Each row is one of 8 crystals of the WC type. The columns hold the basal-plane thermal expansion coefficient at 300 K, Debye temperature and lattice parameter c. We calculated them in VASP with PBEsol.

```
crystal,basal-plane thermal expansion coefficient at 300 K (×10⁻⁶/K),elastic Debye temperature (K),c (Å)
CdPt,16.1,241,4.57
CuPt,8.8,320,4.29
VSe,8.7,499,3.22
NbC,6.7,552,2.86
MoP,5.3,604,3.17
TaN,4.2,614,2.87
NbN,4.4,785,2.86
VN,4.9,1066,2.62
```

The Debye temperature spans a range from 241 K for CdPt to 1066 K for VN. Crystals with a higher Debye temperature tend to have a smaller basal-plane thermal expansion coefficient at 300 K. Compare VN with TaN. The Debye temperature is 1066 K for VN and 614 K for TaN. By the tendency, you would expect the opposite of what we find: the basal-plane thermal expansion coefficient at 300 K of VN is larger, 4.9 ×10⁻⁶/K against 4.2 ×10⁻⁶/K. The mean Debye temperature is 822 K for the 3 crystals that contain nitrogen. It is 443 K for all the others. Look at VN 1066 K, NbN 785 K, TaN 614 K. One element goes down the group, and the Debye temperature drops step by step.